### Calculated shear modulus, electron–phonon coupling constant, basal-plane phonon-limited resistivity at 300 K and elastic constant C13 across crystals of three elements

The values of shear modulus, electron–phonon coupling constant, basal-plane phonon-limited resistivity at 300 K and elastic constant C13 in the table come from r2SCAN calculations in the unnamed code on 6 crystals of three elements.

| crystal | shear modulus (GPa) | electron–phonon coupling λ | basal-plane phonon-limited resistivity at 300 K (μΩ cm) | C13 (GPa) |
|---|---|---|---|---|
| SrCdSi (P-6m2) | 30.94 | 0.452 | 62.89 | 18.79 |
| TiTaGe2 (P4/mmm) | 62.26 | 0.638 | 47.51 | 48.23 |
| Ta2RuW (P4/mmm) | 110.09 | 0.196 | 11.14 | 164.22 |
| TaNbN (P4/nmm) | 114.40 | 0.591 | 17.35 | 191.53 |
| Mo2AlC (P-6m2) | 123.84 | 0.552 | 21.37 | 123.26 |
| ScTiN2 (P4/mmm) | 190.82 | 0.552 | 22.87 | 121.54 |

The table places TaNbN at the top in elastic constant C13, with 191.53 GPa, and SrCdSi at the bottom, with 18.79 GPa. A higher elastic constant C13 tends to go with a lower basal-plane phonon-limited resistivity at 300 K in this set. One exception involves TaNbN and Ta2RuW. The elastic constant C13 of TaNbN is higher (191.53 GPa against 164.22 GPa), but its basal-plane phonon-limited resistivity at 300 K is higher (17.35 μΩ cm against 11.14 μΩ cm).